For 10 crystals that contain tantalum, we calculate the densities with r2SCAN, running the calculations in VASP, and collect the results in the table below. The formula alone fixes the mean atomic mass, so this column is not a computed result.

\begin{tabular}{lrrr}
\hline
crystal & structure & density (g/cm³) & mean atomic mass (u) \\
\hline
Ta3Hg & Cu3Au type & 16.9 & 186 \\
TaWMo3 & Cm & 13.4 & 131 \\
TaNbAsN & Cm & 10.7 & 91 \\
Hf2TaNbN4 & Pmm2 & 12.8 & 86 \\
Ta4NbCr3C4 & Pm & 11.4 & 85 \\
HfTa2Nb4N7 & C2/m & 10.8 & 72 \\
ZrTaW2Si8 & C222 & 8.2 & 72 \\
HfTaSnO6 & Imm2 & 9.9 & 64 \\
K2TaSbO6 & P4/mmm & 6.3 & 48 \\
TaSi3C4 & P3m1 & 5.7 & 39 \\
\hline
\end{tabular}

Where the mean atomic mass is higher, the density tends to be higher too. Compare TaNbAsN with Ta4NbCr3C4. The mean atomic mass is higher for TaNbAsN, 91 u against 85 u, and still the density of TaNbAsN is lower: 10.7 g/cm³ against 11.4 g/cm³. Extra space outweighs the extra mass. Each atom of TaNbAsN takes up 14.0 Å³, each atom of Ta4NbCr3C4 only 12.4 Å³, so TaNbAsN ends up less dense despite its heavier atoms, because density is mean atomic mass over volume per atom. The highest density belongs to Ta3Hg (16.9 g/cm³) and the lowest to TaSi3C4 (5.7 g/cm³).